Calculated density of states near the Fermi level and Fermi velocity for crystals of three elements

The following table gives the density of states near the Fermi level and Fermi velocity of 7 crystals of three elements. The values are results of revTPSS calculations carried out in VASP. Structural relaxation preceded these calculations and was done with PBEsol.

```
crystal	DOS within 0.2 eV of the Fermi level (states/eV per atom)	mean Fermi velocity (×10⁵ m/s)
Co2PdPt (Pmmm)	0.951	3.50
ScPd2Sn (Heusler)	0.466	5.05
LiZnAl (P4mm)	0.351	9.21
Ti2SiGe (Pmmm)	0.574	3.81
Sc2CuAg (P4mm)	1.310	1.71
ZrTiN2 (R-3m)	0.381	7.00
NbCrN2 (P4/mmm)	0.438	6.12
```

LiZnAl shows the highest Fermi velocity in the table (9.21 ×10⁵ m/s), Sc2CuAg the lowest (1.71 ×10⁵ m/s). Without exception, a crystal that ranks higher in Fermi velocity ranks lower in density of states near the Fermi level.